## Computed volume per atom and density for crystals of space group R-3c that contain oxygen

For 10 crystals of space group R-3c that contain oxygen, I calculated the volume per atom and density with CHGNet 0.3.0 as implemented in the chgnet package. The results are collected in the following table. The mean atomic mass follows from the formula alone and is not a result of the calculations.

\begin{tabular}{lrrr}
\hline
crystal & mean atomic mass (u) & volume per atom (Å³) & density (g/cm³) \\
\hline
SO3 & 20.01 & 8.08 & 4.11 \\
AlBO3 & 17.16 & 8.09 & 3.52 \\
FeBO3 & 22.93 & 9.30 & 4.09 \\
LaAlO3 & 42.78 & 11.14 & 6.38 \\
LuBO3 & 46.76 & 11.33 & 6.85 \\
Sc2O3 & 27.58 & 11.92 & 3.84 \\
TeO3 & 43.90 & 11.98 & 6.08 \\
TaAgO3 & 67.36 & 12.48 & 8.96 \\
LaFeO3 & 48.55 & 12.50 & 6.45 \\
Sr3LiRuO6 & 42.44 & 13.95 & 5.05 \\
\hline
\end{tabular}

In this set, the density is highest for TaAgO3 and lowest for AlBO3. Crystals with a higher mean atomic mass tend to have a higher density as well, although the trend is not without exceptions. This does not hold for Sc2O3 and SO3. Although the mean atomic mass of Sc2O3 is higher (27.58 u compared with 20.01 u), its density of 3.84 g/cm³ is lower than the 4.11 g/cm³ of SO3. I attribute the lower density of Sc2O3 to the space its atoms occupy. Its volume per atom is 11.92 Å³, while that of SO3 is 8.08 Å³, and this difference more than offsets the higher mean atomic mass of Sc2O3.